Below are volume per atom and density for 18 crystals of three elements. Every value is a calculated result. The calculations used PBEsol and were run in VASP 6.6.1.

```
crystal   structure  volume per atom (Å³)  density (g/cm³)
Ti2SiO6          C2                  17.6             2.30
Li5SbO        F-43m                  16.3             2.51
Ba2CuSe3        P-6                  38.5             4.13
NaNiO2         C2/m                   9.8             4.82
GaAlSb2      Pmn2_1                  29.0             4.88
VMnO3           R32                  10.0             5.10
AlIn3As4         Cm                  26.8             5.21
CaMo6S8         R-3                  17.8             5.42
Sn3Te2S2        P-1                  28.4             5.65
EuAl2In2       Imm2                  23.7             6.11
Ba2BiSb2       Immm                  35.8             6.75
Zr5C2N3        C2/m                  12.2             7.11
NaAg4As2       R-3m                  19.5             7.35
Pt2Te3Se         Pm                  23.1            10.19
PdPt7Se8         Pm                  19.5            11.21
Hf4AlGa      P4/mcc                  19.4            11.57
SmScIr4       F-43m                  17.2            15.56
Co2PtIr        C2/m                  12.8            16.39
```

- The largest volume per atom in the table is that of Ba2CuSe3, 38.5 Å³. The smallest is that of NaNiO2, 9.8 Å³.
- Knowing the volume per atom of a crystal in this table says little about its density.
- The density of a crystal follows from its mean atomic mass and its volume per atom. The mass in u is divided by the volume in Å³. The factor 1.6605 then gives g/cm³.